Calculated values (PBEsol, the unnamed code) of the density and bulk modulus for 8 crystals of space group P2/m follow.

```
crystal	density (g/cm³)	bulk modulus (GPa)
TaNbMo2	11.845	237
NaScZn4P4	4.347	77
Ti2TaNbW4	14.264	230
La2Fe3Ru3Si4	7.769	168
GeSn3O8	6.714	200
Ta5Nb	15.646	203
Zn4Te2SeS	6.586	75
MnCoSb4	8.234	91
```

Bulk modulus ranges from 75 GPa for Zn4Te2SeS to 237 GPa for TaNbMo2. The tendency is clear but not strict: a higher bulk modulus usually means a higher density. An exception: TaNbMo2, with bulk modulus 237 GPa, has a density of 11.845 g/cm³, while Ta5Nb, with bulk modulus 203 GPa, has 15.646 g/cm³. So TaNbMo2 has the higher bulk modulus, but its density is lower. One more exception: for GeSn3O8 the bulk modulus is higher than for MnCoSb4, 200 GPa compared with 91 GPa, but the density is lower, 6.714 g/cm³ compared with 8.234 g/cm³. The bulk modulus hardly separates GeSn3O8 (200 GPa) from Ta5Nb (203 GPa). Their density does: 6.714 g/cm³ against 15.646 g/cm³.